Here are 7 crystals of space group I4/mmm that contain oxygen. Their minimum direct gaps were calculated with r2SCAN in VASP. The structures were relaxed with PBE beforehand. Mean atomic mass comes straight from the formula, not from the calculations.

```json
[
  {"crystal": "K2La2Ti3O10", "minimum direct gap (eV)": 2.7, "mean atomic mass (u)": 38.80},
  {"crystal": "Sr3Ti2O7", "minimum direct gap (eV)": 2.6, "mean atomic mass (u)": 39.22},
  {"crystal": "Sr3Zr2O7", "minimum direct gap (eV)": 3.9, "mean atomic mass (u)": 46.44},
  {"crystal": "Ba2TiO4", "minimum direct gap (eV)": 2.3, "mean atomic mass (u)": 55.22},
  {"crystal": "Sr3Hf2O7", "minimum direct gap (eV)": 4.4, "mean atomic mass (u)": 60.99},
  {"crystal": "Ba2HfO4", "minimum direct gap (eV)": 4.0, "mean atomic mass (u)": 73.88},
  {"crystal": "Bi2SeO2", "minimum direct gap (eV)": 1.7, "mean atomic mass (u)": 105.79}
]
```

I see no consistent link between the minimum direct gap and the mean atomic mass in these data. Going down the group (Sr3Ti2O7 2.6 eV, Sr3Zr2O7 3.9 eV, Sr3Hf2O7 4.4 eV), the minimum direct gap rises at each step.